## Bulk modulus and mean nearest-neighbour distance for a set of crystals of space group Pm-3m

All values in the table are calculated. They cover the bulk modulus and mean nearest-neighbour distance of 9 crystals of space group Pm-3m and come from PBEsol runs in VASP.

```
crystal   bulk modulus (GPa)  mean nearest-neighbour distance (Å)
SrPb3Se4                51.1                               3.0673
GePb3Se4                59.0                               2.9918
Mg4Te3S                 54.7                               2.8791
ScPb3S4                 65.8                               2.8776
ZnSn3S4                 64.9                               2.7946
La3GaN4                130.4                               2.5534
MgSc3C                  88.7                               2.4760
Cr3GaP                 114.6                               2.2877
HfTi3C4                259.0                               2.1937
```

The mean nearest-neighbour distance generally runs against the bulk modulus: where one is higher, the other is usually smaller. Compare GePb3Se4 and Mg4Te3S: 59.0 GPa against 54.7 GPa for the bulk modulus, but 2.9918 Å against 2.8791 Å for the mean nearest-neighbour distance, so the mean nearest-neighbour distance of GePb3Se4 is larger despite its higher bulk modulus. The mean bulk modulus is 58.6 GPa for the 3 crystals that contain lead and 118.7 GPa for the others. The bulk modulus ranges from 51.1 GPa for SrPb3Se4 to 259.0 GPa for HfTi3C4.